### Computed minimum direct gap, density and formation energy for crystals of four elements

Each of the 13 crystals of four elements in the table was calculated with PBEsol using VASP, and the columns give their minimum direct gap, density and formation energy.

```
crystal      structure  minimum direct gap (eV)  density (g/cm³)  formation energy (eV/atom)
TaAl2PO8            P2                     3.51             6.03                       -2.71
TaNb3Ga4O16         C2                     3.27             6.49                       -2.46
LaYSc2O6         I-42m                     3.23             5.47                       -3.54
ZrHf2TiO8         Cmmm                     2.61             7.24                       -3.46
Li2WGeO6          P4/m                     2.26             6.01                       -2.00
Sc4AlInN6         C2/m                     1.59             5.11                       -1.52
LiTl2BiCl6      P4/mmm                     1.52             4.82                       -1.13
MgSnBi2O6       P4/mmm                     1.22             8.71                       -1.50
TaAlSn2O6       P4/mmm                     1.06             7.51                       -2.24
Na2Mg2SbAs        Pmma                     1.00             3.24                       -0.56
KNa4AgSb2         R-3m                     0.92             3.43                       -0.37
TiZnCu2Se4       I-42m                     0.57             5.37                       -0.55
Al4Ga4SbP7          Pm                     0.44             3.55                       -0.42
```

Of the crystals listed, TaAl2PO8 has the largest minimum direct gap, 3.51 eV, and Al4Ga4SbP7 the smallest, 0.44 eV. On the whole, the formation energy is lower where the minimum direct gap is larger. TaAl2PO8 and LaYSc2O6 go against this trend. TaAl2PO8 has the larger minimum direct gap of the two (3.51 eV against 3.23 eV), yet its formation energy, -2.71 eV/atom, is higher than that of LaYSc2O6, -3.54 eV/atom. The 7 crystals that contain oxygen have a mean minimum direct gap of 2.45 eV, compared with 1.01 eV for the rest.